The table below summarises the lattice parameter a and refractive index of 9 crystals of space group R32. All values were obtained from LDA calculations performed in VASP 6.6.1.

| crystal | a (Å) | long-wavelength refractive index |
|---|---|---|
| Ag3AuS2 | 7.4189 | 3.17 |
| LaYAl2O6 | 5.2682 | 2.12 |
| ScAlO3 | 5.0283 | 2.03 |
| AlGaO3 | 4.8540 | 1.92 |
| LuAlO3 | 5.2149 | 2.00 |
| LaScAl2O6 | 5.2065 | 2.17 |
| LaAl2BiO6 | 5.3142 | 2.43 |
| AlInO3 | 5.1522 | 2.01 |
| LaLuAl2O6 | 5.2438 | 2.09 |

- On the whole, the data show a positive tendency, with a larger lattice parameter a mostly found alongside a higher refractive index.
- One exception is ScAlO3 relative to LuAlO3. The refractive index is 2.03 for ScAlO3 and 2.00 for LuAlO3, but the lattice parameter a of ScAlO3, 5.0283 Å, is smaller than the 5.2149 Å of LuAlO3.
- The refractive index is highest for Ag3AuS2, at 3.17, and lowest for AlGaO3, at 1.92.